Data for crystals of two elements: calculated band gap and effective electron mass

The table below lists the band gap and effective electron mass of 10 crystals of two elements. All values were calculated with RPBE in GPAW 26.7.0. All structures were first relaxed with PBEsol. Only then were the listed properties calculated, with a different method.

| crystal | band gap (eV) | electron mass (mₑ) |
|---|---|---|
| Cu2O (Pn-3m) | 0.59 | 0.944 |
| Si3N4 (P31c) | 4.77 | 0.693 |
| Li2O (antifluorite) | 5.14 | 0.519 |
| Rb2Se3 (Cmc2_1) | 0.75 | 0.487 |
| SiO2 (rutile) | 5.18 | 0.441 |
| GeO2 (P3_221) | 3.61 | 0.428 |
| Li2Se (antifluorite) | 3.09 | 0.378 |
| MgS (rock salt) | 2.96 | 0.351 |
| Ga2Se3 (P6_122) | 1.33 | 0.146 |
| CdS (zinc blende) | 1.33 | 0.140 |

Among these crystals the effective electron mass is largest for Cu2O and smallest for CdS, with values of 0.944 mₑ and 0.140 mₑ. No clear connection between the band gap and the effective electron mass can be seen in these data. A mean effective electron mass of 0.583 mₑ is found for the 4 crystals that contain oxygen, against 0.366 mₑ for all other crystals in the table.

With RPBE, calculated band gaps tend to come out smaller than measured band gaps.